The table below lists the maximum shift of a host atom and outward shift of the neighbours of 6 point defects in crystals that contain aluminium, as calculated with MACE-MPA-0+D3(BJ) in MACE 0.3.16.

```
crystal     crystal structure                                             defect  max. shift of a host atom (Å)  mean outward shift of neighbours (Å)
AlGaO3                    R32                Al-on-Ga antisite, cell of 40 atoms                           0.07                                 -0.06
AlAs              zinc blende                       Al vacancy, cell of 31 atoms                           0.28                                 -0.28
Mg2Al3GaO8                 Cm  Ga-on-Al antisite (site 2 of 3), cell of 28 atoms                           0.08                                  0.06
YScAlInN4                P2/m                Sc-on-Al antisite, cell of 32 atoms                           0.09                                  0.08
AlN                  wurtzite                       Al vacancy, cell of 35 atoms                           0.30                                  0.20
AlInCdTe4                 I-4                Al-on-In antisite, cell of 35 atoms                           0.17                                 -0.17
```

Within this table, the outward shift of the neighbours and the maximum shift of a host atom show no clear relation to each other. With 0.30 Å, the Al vacancy in AlN shows the largest maximum shift of a host atom of the set, while the Al-on-Ga antisite in AlGaO3, with 0.07 Å, shows the smallest.